**Volume per atom and elastic constant C13 in crystals of space group P-62m, calculated values**

PBEsol calculations in the unnamed plane-wave code supply the volume per atom and elastic constant C13 for the 15 crystals of space group P-62m of this table. The mean atomic mass is derived from the formula alone.

```
crystal      mean atomic mass (u)  volume per atom (Å³)  C13 (GPa)
BaI2                          130                39.965       19.1
BaBr2                          99                32.500       22.9
BaCl2                          69                28.061       26.3
SrLiP                          42                21.707       28.5
YAgSi                          75                19.290       71.8
ScTi5                          47                17.628       69.3
Sc3Al3Ga2Pt                    61                17.344       72.2
BaF2                           58                17.289       46.3
TiNbSi                         56                15.525      131.4
TiTaSi                         86                15.388      143.6
GaFe6Ge2                       61                11.855      148.8
Ta2MoN3                        83                11.019      210.8
Ta2RuN3                        84                10.871      178.2
Fe6Ge2C                        55                10.735      170.1
TaMo2N3                        69                10.151      214.0
```

The volume per atom mostly falls as the elastic constant C13 rises across the table. One exception is YAgSi. It has a higher elastic constant C13 than BaF2, 71.8 GPa against 46.3 GPa, but a larger volume per atom, 19.290 Å³ against 17.289 Å³. A mean elastic constant C13 of 201.0 GPa holds for the 3 crystals that contain nitrogen, and one of 79.2 GPa for the others. The elastic constant C13 ranges from 19.1 GPa for BaI2 to 214.0 GPa for TaMo2N3.